### Band gaps of crystals of space group Cm, calculated

The table gives band gaps of 9 crystals of space group Cm. These are calculated values, obtained with LDA in GPAW. All geometries come from a prior relaxation with PBE. Mean atomic mass is included for reference. It is derived from the formula alone.

| crystal | band gap (eV) | mean atomic mass (u) |
|---|---|---|
| Zn4B3SbO10 | 2.178 | 32 |
| Al2InN3 | 1.592 | 35 |
| Ga5InN6 | 1.165 | 46 |
| HfNb2GeO8 | 1.417 | 47 |
| Y2ScInN4 | 0.916 | 49 |
| Ga3Sb3As2N4 | 0.000 | 65 |
| Ga3SbAs2 | 0.000 | 80 |
| CdPbSeS | 1.111 | 108 |
| GaIn2BiSb2 | 0.000 | 125 |

In most cases, a higher mean atomic mass goes with a smaller band gap. The trend fails for CdPbSeS and Ga3Sb3As2N4. Of the two, CdPbSeS has the higher mean atomic mass, at 108 u against 65 u. Yet its band gap of 1.111 eV is larger than the 0.000 eV of Ga3Sb3As2N4. For crystals that contain gallium (4 of them), the average band gap is 0.291 eV. For the others it is 1.443 eV.